Crystals of space group C2/m that contain oxygen and their mean nearest-neighbour distance and band gap

We calculated the mean nearest-neighbour distance and band gap of 15 crystals of space group C2/m that contain oxygen with PBE+D3(BJ). The runs were done in CP2K. The table shows the results. Mean atomic mass is fixed by the formula. It is not an output of the calculations.

```
crystal    mean nearest-neighbour distance (Å)  mean atomic mass (u)  band gap (eV)
CdCu2SnO4                                1.940                  52.8            0.0
Mg2P2O7                                  1.638                  20.2            5.2
Bi4PBrO4                                 2.442                 101.1            0.2
Mg5Sn2O7                                 2.083                  33.6            1.1
Li2MgGeO4                                1.981                  21.9            3.3
In2Ge2O7                                 1.838                  44.3            1.7
Al2O3                                    1.792                  20.4            4.7
AlInO3                                   1.848                  38.0            2.3
BaCa3O4                                  2.402                  40.2            2.9
Li2CdGeO4                                2.000                  32.9            1.9
Mg2As2O7                                 1.779                  28.2            2.9
MgZnH4O4                                 1.201                  15.8            3.0
BaBiO3                                   2.298                  78.9            0.0
LiPH2O2                                  1.541                  12.0            5.3
ZnGeO3                                   1.874                  37.2            1.2
```

Crystals with a larger mean nearest-neighbour distance mostly have a higher mean atomic mass. Compare Li2CdGeO4 and In2Ge2O7. Li2CdGeO4 has a larger mean nearest-neighbour distance, 2.000 Å against 1.838 Å. Yet its mean atomic mass is lower, 32.9 u against 44.3 u. The largest value of the mean nearest-neighbour distance is 2.442 Å, for Bi4PBrO4. The smallest is 1.201 Å, for MgZnH4O4.